# Net spin moment per atom, degree of spin polarisation near the Fermi level and density of states near the Fermi level of crystals of three elements

Calculations with r2SCAN, run in the unnamed plane-wave code, provide the net spin moment per atom, degree of spin polarisation near the Fermi level and density of states near the Fermi level of the 10 crystals of three elements in the table below. A relaxation with PBEsol precedes these calculations and supplies the structures. We take the mean atomic mass from the chemical formula. No calculation is needed for it.

| crystal | structure | net moment per atom (μB) | degree of spin polarisation (%) | DOS within 0.2 eV of the Fermi level (states/eV per atom) | mean atomic mass (u) |
|---|---|---|---|---|---|
| VSbO4 | Cmmm | 0.32 | 65.37 | 0.122 | 39.45 |
| CrCo3Si4 | R3 | 0.37 | 40.42 | 0.407 | 42.64 |
| TiTaO4 | Cmmm | 0.13 | 72.88 | 0.446 | 48.80 |
| AlCo2Cu | C2/c | 0.77 | 43.38 | 0.537 | 52.10 |
| FeNiCu | P3m1 | 1.14 | 53.40 | 0.621 | 59.36 |
| CrFeGe | P-62m | 1.59 | 16.03 | 1.109 | 60.16 |
| CrNiSe2 | P-3m1 | 0.50 | 97.62 | 0.296 | 67.16 |
| CoNiPd | P3m1 | 0.99 | 71.77 | 1.019 | 74.68 |
| CoNi6Pt | R-3m | 0.78 | 70.76 | 1.004 | 75.77 |
| CoRu2Sn | Heusler | 0.99 | 60.30 | 0.768 | 94.95 |

The density of states near the Fermi level ranges from 0.122 states/eV per atom for VSbO4 to 1.109 states/eV per atom for CrFeGe. Crystals with a higher density of states near the Fermi level mostly have a larger net spin moment per atom as well. TiTaO4 runs against this tendency: its density of states near the Fermi level is higher than that of CrNiSe2 (0.446 states/eV per atom against 0.296 states/eV per atom), yet its net spin moment per atom is smaller (0.13 μB against 0.50 μB).